## Calculated lattice parameter b and formation energy of crystals of space group Ima2 that contain selenium

Using SevenNet, we computed the lattice parameter b and formation energy of 8 crystals of space group Ima2 that contain selenium at the SevenNet-0 level. The results are listed in the table.

```
crystal,b (Å),formation energy (eV/atom)
HgSnTeSe,7.641,-0.18
GeSnSeS3,10.479,-0.30
PtSnSeS3,10.409,-0.33
CdSnTeSe,7.690,-0.34
WSnSeS3,10.791,-0.50
ZnCdTeSe,8.728,-0.56
MgSnTeSe,7.578,-0.57
Cd2SeS,8.602,-0.63
```

The largest lattice parameter b in the table belongs to WSnSeS3 (10.791 Å) and the smallest lattice parameter b to MgSnTeSe (7.578 Å). The formation energy does not follow the lattice parameter b in any clear way across the table. Averaged over the 4 crystals that contain sulfur, the lattice parameter b is 10.070 Å, against 7.909 Å for the others. HgSnTeSe and MgSnTeSe have nearly the same lattice parameter b (7.641 Å and 7.578 Å) but clearly different values of the formation energy (−0.18 eV/atom and −0.57 eV/atom).